Progress table: minimum direct gaps of crystals that contain oxygen

In this round I calculated minimum direct gaps for 18 crystals that contain oxygen using CP2K with PBEsol, and I list the values here. Before these calculations, the structures had been relaxed with r2SCAN. I list the mean atomic mass for reference. It comes from the chemical formula, not from the calculations.

| crystal | minimum direct gap (eV) | mean atomic mass (u) |
|---|---|---|
| ZnCu2O4 (I4_1/a) | 0.762 | 36.6 |
| KSrZrNbO6 (P4/nmm) | 0.958 | 40.7 |
| GeSnO4 (I4_1md) | 1.009 | 42.6 |
| LiHf2BiO6 (Fm-3m) | 1.070 | 66.9 |
| Y2InCu3O6 (C2/m) | 1.757 | 48.3 |
| HfTi2Pb3O9 (Cmmm) | 1.967 | 69.3 |
| Ba2LiReO6 (Fm-3m) | 2.042 | 56.4 |
| WGeO5 (I4mm) | 2.195 | 48.1 |
| Nb2O5 (Pbam) | 2.590 | 38.0 |
| SrTa2Bi2O9 (I4/mmm) | 2.719 | 72.2 |
| TaNbH2O6 (R3) | 2.921 | 37.2 |
| LiTi2AlO6 (Pmm2) | 3.014 | 22.6 |
| KBaNbSnO6 (F-43m) | 3.202 | 48.4 |
| HfTiO4 (P2/c) | 3.313 | 48.4 |
| BaSrZrHfO6 (F-43m) | 3.325 | 59.1 |
| Y3Ta2Al3O14 (C2) | 3.589 | 42.4 |
| LaYTaNbO8 (P2) | 3.694 | 52.5 |
| SrZrO3 (Pnma) | 3.757 | 45.4 |

The values of mean atomic mass do not follow the minimum direct gap in any obvious way. Among these results, ZnCu2O4 has the smallest minimum direct gap (0.762 eV) and SrZrO3 the largest minimum direct gap (3.757 eV). The 4 crystals that contain tantalum have a mean minimum direct gap of 3.231 eV, while the others average 2.212 eV.